## Computed distance to the site's neighbours and change in volume per atom of point defects in crystals that contain bismuth

The table lists 9 point defects in crystals that contain bismuth together with their distance to the site's neighbours and change in volume per atom, calculated with PBE+D3(BJ) in the unnamed code.

<table>
<tr><th>crystal</th><th>crystal structure</th><th>defect</th><th>mean distance to neighbours (Å)</th><th>change in volume (%)</th></tr>
<tr><td>Bi2Sb4Te9</td><td>Cm</td><td>As-doped, cell of 30 atoms</td><td>2.984</td><td>-2.0</td></tr>
<tr><td>Bi8TeSe3</td><td>P3m1</td><td>In-doped, cell of 48 atoms</td><td>3.234</td><td>-0.3</td></tr>
<tr><td>Bi4Te3</td><td>R-3m</td><td>Se-doped, cell of 28 atoms</td><td>2.920</td><td>-0.9</td></tr>
<tr><td>Bi2TeI</td><td>R-3m</td><td>P-doped, cell of 32 atoms</td><td>2.751</td><td>-2.2</td></tr>
<tr><td>Bi2Se3</td><td>R-3m</td><td>4.76% P</td><td>2.728</td><td>-1.1</td></tr>
<tr><td>BiSb3Te5Se</td><td>R3m</td><td>Sn-doped, cell of 40 atoms</td><td>3.095</td><td>-0.9</td></tr>
<tr><td>Bi3Te2S</td><td>P-3m1</td><td>I-doped, cell of 36 atoms</td><td>3.213</td><td>3.0</td></tr>
<tr><td>PdBi2</td><td>I4/mmm</td><td>Sn-doped, −1.2% biaxial strain in the (001) plane, cell of 27 atoms</td><td>3.319</td><td>-0.6</td></tr>
<tr><td>Bi3SbTe6</td><td>P1</td><td>As-doped, cell of 30 atoms</td><td>2.848</td><td>-2.3</td></tr>
</table>

With respect to the change in volume per atom, the extremes are I-doped Bi3Te2S at 3.0 % and As-doped Bi3SbTe6 at -2.3 %. A larger distance to the site's neighbours goes, as a rule, with a larger change in volume per atom. An exception is Sn-doped PdBi2 compared with I-doped Bi3Te2S. Although Sn-doped PdBi2 has the larger distance to the site's neighbours, 3.319 Å against 3.213 Å, its change in volume per atom of -0.6 % is smaller than the 3.0 % of I-doped Bi3Te2S.